## Elastic constant C44 and Debye temperature: crystals of four elements

We calculated the elastic constant C44 and Debye temperature of 15 crystals of four elements with PBE, using CP2K. The table collects the results. Mean atomic mass comes straight from the formula, not from the calculations.

| crystal | C44 (GPa) | mean atomic mass (u) | elastic Debye temperature (K) |
|---|---|---|---|
| CdHgTeS (P3m1) | 10.42 | 118.2 | 148.31 |
| LaNi2PbS6 (Fm-3m) | 10.90 | 65.6 | 192.18 |
| ScInCu2O4 (P-3m1) | 18.54 | 43.9 | 383.59 |
| InSbAsN (P3m1) | 22.29 | 81.4 | 212.82 |
| GaInCu2O4 (P-3m1) | 23.21 | 47.0 | 368.43 |
| ScGaCu2O4 (P-3m1) | 25.72 | 38.2 | 449.27 |
| In4SbAs2P (I-42m) | 32.46 | 95.2 | 231.29 |
| SrZrSeO2 (P4/mmm) | 32.63 | 58.0 | 425.81 |
| Sr6BiPN2 (Fm-3m) | 36.64 | 79.4 | 309.49 |
| Sr6BiSbN2 (Fm-3m) | 37.62 | 88.4 | 291.15 |
| Ga4SbAs2P (I-42m) | 49.24 | 72.7 | 319.16 |
| Mg2ZrGeO6 (R3) | 65.15 | 30.8 | 596.89 |
| Mg2HfGeO6 (R3) | 68.92 | 39.6 | 542.96 |
| AlB2AsP2 (P3m1) | 74.82 | 30.9 | 673.46 |
| Ba2TiTaO6 (Fm-3m) | 104.81 | 59.9 | 512.93 |

The Debye temperature ranges from 148.31 K for CdHgTeS up to 673.46 K for AlB2AsP2. Crystals with a higher Debye temperature mostly have a lower mean atomic mass. LaNi2PbS6 and Sr6BiSbN2 are one counterexample. The Debye temperature of Sr6BiSbN2 (291.15 K) is higher than that of LaNi2PbS6 (192.18 K), but the mean atomic mass of Sr6BiSbN2 (88.4 u) is higher than that of LaNi2PbS6 (65.6 u). Ba2TiTaO6 against ScInCu2O4 is another exception. Ba2TiTaO6 has the higher Debye temperature, 512.93 K against 383.59 K, yet its mean atomic mass is higher: 59.9 u against 43.9 u.